Table of point defects in crystals that contain silicon with their computed distance to the site's neighbours and change in volume per atom

What you see in the table are the distance to the site's neighbours and change in volume per atom of 8 point defects in crystals that contain silicon, calculated with PBEsol using the unnamed code.

```
crystal    crystal structure                                              defect  mean distance to neighbours (Å)  change in volume (%)
Si3Sn                    R3m                           B-doped, cell of 32 atoms                           2.2024                 -2.84
Si2Ge3Sn5                R3m                          Al-doped, cell of 30 atoms                           2.6225                 -1.48
Pt2Si                 I4/mmm                                            3.12% Zn                           2.6923                  0.12
Ta2Si                 I4/mcm                                            6.25% As                           2.6294                  0.24
CaSi2                   R-3m  12.5% Sb, −1.2% biaxial strain in the (0001) plane                           2.5912                  2.03
ZrNi2Si2              I4/mmm                                              25% Ga                           2.3261                  2.06
SiO2                  P3_221                          Re-doped, cell of 27 atoms                           1.8705                  5.58
PtSi                    Pnma                                              25% Pb                           2.8891                 12.07
```

The distance to the site's neighbours is largest for PtSi with 25% Pb (2.8891 Å) and smallest for Re-doped SiO2 (1.8705 Å). Knowing the distance to the site's neighbours of a crystal here doesn't let you guess its change in volume per atom. There is no clear pattern between them.